Listed below are 9 crystals of space group P6_3/m together with their minimum direct gaps. These quantities were computed with PBEsol, and the calculations were run in Quantum ESPRESSO. The mean atomic mass given in the table is not a result of the calculations. It follows directly from the chemical formula.

| crystal | mean atomic mass (u) | minimum direct gap (eV) |
|---|---|---|
| Sr3GaN3 | 53.5 | 0.7 |
| BaGaBCl2O3 | 42.1 | 4.3 |
| Ba3GaN3 | 74.8 | 0.5 |
| Ba4Nb2O9 | 58.6 | 3.7 |
| Si3N4 | 20.0 | 4.4 |
| LaI3 | 129.9 | 2.3 |
| LaBr3 | 94.7 | 3.2 |
| Ba4Ta2O9 | 70.3 | 4.1 |
| BaZnCO3F2 | 37.6 | 5.0 |

The minimum direct gap and the mean atomic mass vary largely in opposite directions: a larger minimum direct gap usually coincides with a lower mean atomic mass. One deviation concerns LaI3 and Ba3GaN3. The minimum direct gap is larger for LaI3, at 2.3 eV against 0.5 eV, but the mean atomic mass of LaI3, 129.9 u, is higher than that of Ba3GaN3, 74.8 u. A further exception is found for LaBr3 and Sr3GaN3: LaBr3 has the larger minimum direct gap of the two (3.2 eV against 0.7 eV), yet its mean atomic mass of 94.7 u is higher than that of Sr3GaN3 (53.5 u).